Here we consider 7 films that contain boron and report their minimum direct gap, electron affinity and ionisation energy, which were calculated at the PBEsol level with SIESTA. Structural relaxation had been carried out beforehand with PBE, and these structures were used without change.

| crystal | crystal structure | film | minimum direct gap (eV) | electron affinity (eV) | ionisation energy (eV) |
|---|---|---|---|---|---|
| LiBC(11-20) | P6_3/mmc | 4.1 Å | 0.486 | 3.526 | 3.74 |
| InBPN(11-20) | R3m | 6.8 Å | 0.600 | 4.291 | 4.86 |
| YInB2N4(010) | Cm | 5.8 Å | 0.834 | 3.430 | 4.23 |
| Al3B2As3P2(11-20) | R3m | 3.7 Å | 1.592 | 3.904 | 5.48 |
| AlBN2(010) | Cm | 6.8 Å | 1.922 | 2.722 | 4.62 |
| NbBO4(110) | I4_1/amd | 4.4 Å | 2.473 | 5.331 | 7.72 |
| BN(10-10) | wurtzite | 11.1 Å | 4.584 | 2.725 | 6.47 |

A higher ionisation energy generally goes along with a larger minimum direct gap in this set. Among the departures from this tendency is InBPN(11-20). Its ionisation energy of 4.86 eV exceeds the 4.23 eV of YInB2N4(010), whereas its minimum direct gap (0.600 eV) is smaller than the 0.834 eV found for YInB2N4(010). The ionisation energy ranges from 3.74 eV for LiBC(11-20) to 7.72 eV for NbBO4(110).